Here we compare 11 films that contain tantalum in terms of their density of states near the Fermi level and work function. The values were computed with PBE, using CP2K. Before these calculations, all structures were relaxed with LDA.

```
crystal,crystal structure,film,DOS within 0.2 eV of the Fermi level (states/eV per atom),work function (eV)
TiTaW2(010),Cmm2,4.5 Å,1.186,4.625
TaRuO4(100),Cmmm,6.4 Å,0.805,4.881
TaSiGe(010),Fdd2,8.7 Å,0.799,4.541
TiTaSi4(001),–,"8 Å, Ta at the surface",0.707,4.289
TaSi2(0001),P6_222,8.7 Å,0.707,4.339
TiTaAl4(010),Amm2,5.8 Å,0.601,4.481
Ta2NbN3(010),Ima2,8.9 Å,0.516,4.566
TaN(10-10),P-62m,7.4 Å,0.372,4.288
TaNbC2(11-20),P-6m2,9.2 Å,0.345,4.141
Ta5VC6(100),C2/m,13.2 Å,0.300,3.659
YTaC2(11-20),R-3m,6.5 Å,0.201,3.027
```

Of the crystals in the table, TiTaW2(010) has the highest density of states near the Fermi level, at 1.186 states/eV per atom, and YTaC2(11-20) the lowest, at 0.201 states/eV per atom. The density of states near the Fermi level and the work function broadly go together: where the density of states near the Fermi level is higher, the work function is usually larger as well. The tendency breaks down for TiTaSi4(001) and Ta2NbN3(010): TiTaSi4(001) has the higher density of states near the Fermi level of the two (0.707 states/eV per atom against 0.516 states/eV per atom), yet its work function (4.289 eV) is smaller than that of Ta2NbN3(010) (4.566 eV).